This table covers 12 crystals of space group R-3m. It gives their net spin moment per atom and Fermi velocity, calculated with r2SCAN. The program was VASP 6.6.1. Before these calculations, the structures were relaxed with PBE. Unlike the other columns, the mean atomic mass follows from the formula.

```
crystal  mean atomic mass (u)  net moment per atom (μB)  mean Fermi velocity (×10⁵ m/s)
GdY                    123.08                       4.4                             3.3
MnW                    119.39                       1.2                             4.3
PrY                    114.91                       1.4                             1.3
Co3Ir                   92.25                       1.6                             3.9
CoPd                    82.68                       1.1                             3.6
CoMo                    77.44                       0.8                             5.0
Mn2TeS                  67.38                       2.4                             4.6
CoCu3                   62.39                       0.5                             5.7
CoCu                    61.24                       0.9                             5.3
FeNi3                   57.98                       1.2                             3.3
CrMoC2                  42.99                       0.5                             3.9
VCoN2                   34.47                       0.5                             2.2
```

Split the table. The 6 crystals that contain cobalt average 0.9 μB in net spin moment per atom. The others average 1.9 μB. There is a positive tendency. Where the net spin moment per atom is larger, the mean atomic mass is mostly higher too. Not every pair fits. For Mn2TeS the net spin moment per atom is 2.4 μB and the mean atomic mass is 67.38 u. For MnW they are 1.2 μB and 119.39 u. The mean atomic mass of Mn2TeS is lower, although its net spin moment per atom is larger.